Calculated effective electron mass, density and effective hole mass of crystals of space group I-4

Below are calculated values for 10 crystals of space group I-4. The table gives the effective electron mass, density and effective hole mass, computed with PBEsol in GPAW.

| crystal | electron mass (mₑ) | density (g/cm³) | hole mass (mₑ) |
|---|---|---|---|
| ZrSi4C5 | 0.95 | 3.845 | 1.294 |
| NaAl2AgTe4 | 0.15 | 4.555 | 0.362 |
| Mg4HgTe5 | 0.16 | 4.633 | 0.342 |
| MgCuAgSiSe4 | 0.11 | 4.855 | 0.280 |
| ZnGaInSe4 | 0.11 | 5.395 | 0.240 |
| In2CdSe4 | 0.10 | 5.575 | 0.216 |
| AlGaCu2Se4 | 0.07 | 5.195 | 0.191 |
| MgAg2GeSe4 | 0.07 | 5.169 | 0.183 |
| GaInCdTe4 | 0.09 | 5.903 | 0.175 |
| Ga2HgTe4 | 0.08 | 6.441 | 0.151 |

The highest density belongs to Ga2HgTe4, at 6.441 g/cm³. The lowest belongs to ZrSi4C5, at 3.845 g/cm³. The density and the effective hole mass tend to move in opposite directions. A higher density usually comes with a smaller effective hole mass.

An exception to the trend: ZnGaInSe4 has a higher density than MgAg2GeSe4 (5.395 g/cm³ against 5.169 g/cm³), but a larger effective hole mass (0.240 mₑ against 0.183 mₑ). The 4 crystals that contain gallium have a mean density of 5.733 g/cm³. The others have a mean of 4.772 g/cm³.